**Band gaps for crystals that contain oxygen**

For 11 crystals that contain oxygen I ran revPBE calculations in ABINIT 10.8.3. The table gives the resulting band gaps. The geometries come from an earlier PBEsol relaxation. The mean atomic mass follows from the formula alone.

```
crystal,mean atomic mass (u),band gap (eV)
NaO3F (P2_13),18.0,2.722
SiO2 (rutile),20.0,5.439
NaBrO3 (P2_13),30.2,4.526
MgZnO2 (P-6m2),30.4,1.525
Nb2O5 (P2/m),38.0,1.771
ZrTiGe2O6 (I4mm),38.0,1.692
Sr2ZrTiO6 (I4/m),41.0,2.811
HfTiO4 (P2_12_12),48.4,2.789
HfWO4 (P2_1),71.1,0.000
HfW3O8 (C2/m),71.5,0.000
SnPbO3 (P4mm),74.8,1.247
```

- Compare NaBrO3 and MgZnO2: mean atomic mass 30.2 u and 30.4 u, nearly equal. Band gap 4.526 eV and 1.525 eV, clearly apart.
- The mean atomic mass and the band gap tend to move in opposite directions here.
- HfTiO4 and MgZnO2 go against this. HfTiO4 has the higher mean atomic mass (48.4 u against 30.4 u), yet its band gap is larger: 2.789 eV against 1.525 eV.

revPBE tends to give band gaps below the measured values.